Computed density of states near the Fermi level and Fermi velocity for a set of crystals that contain chlorine

This table collects the density of states near the Fermi level and Fermi velocity of 8 crystals that contain chlorine. The values come from LDA calculations carried out in Elk 10.4.9. Prior to the calculations, each structure was relaxed using PBE+D3(BJ).

```
crystal  structure  DOS within 0.2 eV of the Fermi level (states/eV per atom)  mean Fermi velocity (×10⁵ m/s)
TaSbCl        P3m1                                                        0.4                           5.198
NbSbCl         R3m                                                        0.5                           4.285
NbSbCl        P3m1                                                        0.5                           4.195
NbBiCl        P3m1                                                        0.6                           4.236
NbPCl         P3m1                                                        0.8                           3.184
MoCl          R-3m                                                        1.0                           2.374
CuCl2     fluorite                                                        1.5                           1.814
ScCl          R-3m                                                        1.8                           0.910
```

At the two ends of the range in Fermi velocity stand TaSbCl, with 5.198 ×10⁵ m/s, and ScCl, with 0.910 ×10⁵ m/s. The density of states near the Fermi level and the Fermi velocity broadly move in opposite directions across the table. The trend does not hold for NbBiCl against NbSbCl (P3m1). Although NbBiCl has a higher density of states near the Fermi level, 0.6 states/eV per atom compared with 0.5 states/eV per atom, its Fermi velocity of 4.236 ×10⁵ m/s is higher than the 4.195 ×10⁵ m/s of NbSbCl (P3m1). The 3 crystals that contain antimony have a mean Fermi velocity of 4.559 ×10⁵ m/s, against 2.504 ×10⁵ m/s for the others.